## Effective electron mass, band gap and effective hole mass for a set of crystals that contain sulfur

The effective electron mass, band gap and effective hole mass listed here for 7 crystals that contain sulfur are calculated values (PW91, GPAW 26.7.0). Structures were relaxed beforehand with PBEsol.

```
crystal             electron mass (mₑ)  band gap (eV)  hole mass (mₑ)
Mg3Zn5SeS7 (P3m1)                 0.20          1.775             0.5
Zn2SeS (P3m1)                     0.14          1.425             0.4
Zn2Cd2Se3S (Fmm2)                 0.09          0.911             0.2
Pb2SeS (P3m1)                     0.28          1.161             0.3
Cd4SeS3 (P-43m)                   0.10          0.923             0.3
MgCd7Te2Se2S4 (Pm)                0.10          0.394             0.3
BaZrS3 (P3m1)                     0.80          1.279             0.9
```

The band gap is largest for Mg3Zn5SeS7 (1.775 eV) and smallest for MgCd7Te2Se2S4 (0.394 eV). Sorting by effective hole mass roughly sorts by band gap as well, with larger band gaps mostly among crystals of larger effective hole mass. The tendency fails for MgCd7Te2Se2S4 compared with Zn2Cd2Se3S. Its effective hole mass is larger (0.3 mₑ against 0.2 mₑ), but its band gap is smaller (0.394 eV against 0.911 eV). The 3 crystals that contain cadmium have a mean band gap of 0.743 eV, the others one of 1.410 eV.

Band gaps calculated with PW91 are usually smaller than measured ones.